**Sheets that contain chlorine: ionisation energy and layer spacing**

This table lists 11 sheets that contain chlorine. For each one it gives the ionisation energy and layer spacing. All values were calculated with PBE+D3(BJ) in GPAW.

| crystal | form | ionisation energy (eV) | layer spacing (Å) |
|---|---|---|---|
| Re3S4Cl | 2 layers | 6.681 | 7.98 |
| Mg2ZnCl6 | 2 layers | 7.919 | 5.89 |
| GaTeCl | 3 layers | 6.517 | 7.17 |
| CaCl2 | parallel, Cl over Cl | 8.089 | 6.50 |
| Bi4AsTe4Cl | 2 layers | 4.718 | 9.86 |
| MgCl2 | 4 layers | 8.063 | 5.86 |
| ZrCl2 | 3 layers | 3.950 | 6.45 |
| CdCl2 | 2 layers | 7.975 | 5.90 |
| CuCl | 4 layers | 5.765 | 5.74 |
| MgCdCl4 | 2 layers | 7.945 | 5.90 |
| Li2ReCl6 | 2 layers | 6.461 | 5.80 |

The layer spacing doesn't tell you much about the ionisation energy here. They aren't related in any clear way. The ionisation energy runs from 3.950 eV for ZrCl2 up to 8.089 eV for CaCl2.